We used the unnamed code with PBEsol to calculate the mean nearest-neighbour distance and electron affinity of 10 films with (110) faces that contain oxygen, and the table summarizes what came out.

```
crystal,crystal structure,film,mean nearest-neighbour distance (Å),electron affinity (eV)
ZrTiO4(110),C2/m,3.7 Å,1.85,3.571
ZnCuO2(110),–,"8 Å, Cu at the surface",1.88,4.716
SiGeO4(110),I4_1md,6.5 Å,1.76,5.460
Mg3ZnO4(110),P4/mmm,6.3 Å,2.10,2.459
LaNbO4(110),C2/c,4.9 Å,1.92,2.772
SiO2(110),rutile,11.9 Å,1.73,4.015
HfSiO4(110),I4_1/amd,11.6 Å,1.72,3.345
MgO(110),–,"12 Å, Mg at the surface",2.05,2.524
Ba3ZnN2O(110),P4/mmm,8.6 Å,2.25,1.975
ZnMoO4(110),P2/c,10.8 Å,1.82,5.809
```

The electron affinity is largest for ZnMoO4(110) (5.809 eV) and smallest for Ba3ZnN2O(110) (1.975 eV). The mean nearest-neighbour distance and the electron affinity broadly move in opposite directions: a larger mean nearest-neighbour distance usually comes with a smaller electron affinity. A counterexample is ZnCuO2(110), whose mean nearest-neighbour distance (1.88 Å) is larger than that of HfSiO4(110) (1.72 Å) but whose electron affinity (4.716 eV) is larger than the value for HfSiO4(110) (3.345 eV).